### Outward shift of the neighbours, maximum shift of a host atom and defect formation energy of gallium vacancies in crystals that contain nitrogen

Below are outward shift of the neighbours, maximum shift of a host atom and defect formation energy of 16 gallium vacancies in crystals that contain nitrogen. All values come from PBEsol calculations in VASP.

| crystal | crystal structure | defect | mean outward shift of neighbours (Å) | max. shift of a host atom (Å) | defect formation energy (eV) |
|---|---|---|---|---|---|
| GaAl3N4 | P3m1 | Ga vacancy, +3% biaxial strain in the (0001) plane, cell of 31 atoms | 0.2 | 0.198 | 7.47 |
| Ga3InN4 | P3m1 | Ga vacancy (site 3 of 3), cell of 31 atoms | 0.2 | 0.211 | 6.96 |
| GaN | wurtzite | Ga vacancy, cell of 35 atoms | 0.2 | 0.212 | 7.54 |
| AlGa3In2N6 | Cm | Ga vacancy (site 3 of 3), cell of 23 atoms | 0.2 | 0.246 | 7.39 |
| Sc3AlGaN5 | I4mm | Ga vacancy, cell of 49 atoms | 0.2 | 0.260 | 3.82 |
| GaInN2 | P3m1 | Ga vacancy (site 1 of 2), cell of 31 atoms | 0.2 | 0.264 | 6.73 |
| Ga2CdGeN4 | I-4 | Ga vacancy (site 1 of 2), cell of 31 atoms | 0.3 | 0.340 | 6.95 |
| Ga5In3N8 | P3m1 | Ga vacancy (site 1 of 5), cell of 47 atoms | 0.3 | 0.353 | 7.05 |
| ScGaInN3 | Imm2 | Ga vacancy, −2.4% biaxial strain in the (001) plane, cell of 29 atoms | 0.4 | 0.385 | 7.47 |
| GaBSbN | P3m1 | Ga vacancy, cell of 35 atoms | 0.4 | 0.415 | -0.62 |
| AlGa3P2N2 | P3m1 | Ga vacancy (site 1 of 3), cell of 31 atoms | 0.1 | 0.436 | 1.63 |
| AlGa2PN2 | P3m1 | Ga vacancy (site 1 of 4), cell of 35 atoms | 0.5 | 0.493 | -0.53 |
| AlGaPN | Pmm2 | Ga vacancy, cell of 31 atoms | -0.1 | 0.596 | 2.41 |
| AlGa3As2N2 | Cmm2 | Ga vacancy (site 2 of 2), cell of 31 atoms | 0.3 | 0.597 | 1.20 |
| YGaN2 | P-4m2 | Ga vacancy, cell of 31 atoms | 0.6 | 0.617 | 5.88 |
| AlGa4PN4 | R3m | Ga vacancy (site 1 of 4), cell of 29 atoms | 0.0 | 0.672 | -0.23 |

Crystals with a higher defect formation energy mostly have a smaller maximum shift of a host atom. The trend does not hold for the Ga vacancy in YGaN2 and the Ga vacancy in GaBSbN. With 5.88 eV against -0.62 eV, the defect formation energy of the Ga vacancy in YGaN2 is higher, while its maximum shift of a host atom, 0.617 Å against 0.415 Å, is larger. Averaged over the 4 crystals that contain phosphorus, the defect formation energy is 0.82 eV. For the rest it is 5.65 eV. The Ga vacancy in GaN has the highest defect formation energy in the table, 7.54 eV. The lowest defect formation energy, -0.62 eV, belongs to the Ga vacancy in GaBSbN. Only neutral defects are considered. Atoms are exchanged with the pure elements.